### Fermi velocity and net spin moment per atom across crystals that contain cobalt

For 8 crystals that contain cobalt, we calculated the Fermi velocity and net spin moment per atom. The calculations used LDA and were carried out in GPAW. Unlike the other columns, the mean atomic mass is not a calculated value. It is read off the formula.

| crystal | structure | mean Fermi velocity (×10⁵ m/s) | net moment per atom (μB) | mean atomic mass (u) |
|---|---|---|---|---|
| NbCo2Pt | Heusler | 2.131 | 0.0 | 101.46 |
| In2CoNi | P4/mmm | 4.241 | 0.1 | 86.82 |
| Co3Ge | Cu3Au type | 1.755 | 0.3 | 62.36 |
| GaCo2Re | Heusler | 1.658 | 0.5 | 93.45 |
| ZnCoO2 | P3m1 | 1.301 | 0.7 | 39.08 |
| Co2Pd | CdI2 type | 3.807 | 1.2 | 74.76 |
| FeCoNi | Imm2 | 2.217 | 1.4 | 57.82 |
| Fe3Co | Cmmm | 2.779 | 2.0 | 56.62 |

In most cases, the crystals with the higher mean atomic mass show the smaller net spin moment per atom. The tendency does not hold for FeCoNi and ZnCoO2. Of the two, FeCoNi has the higher mean atomic mass, at 57.82 u compared with 39.08 u. But its net spin moment per atom of 1.4 μB is larger than the 0.7 μB of ZnCoO2. At the top of the net spin moment per atom scale sits Fe3Co, with 2.0 μB. At the bottom sits NbCo2Pt, with 0.0 μB.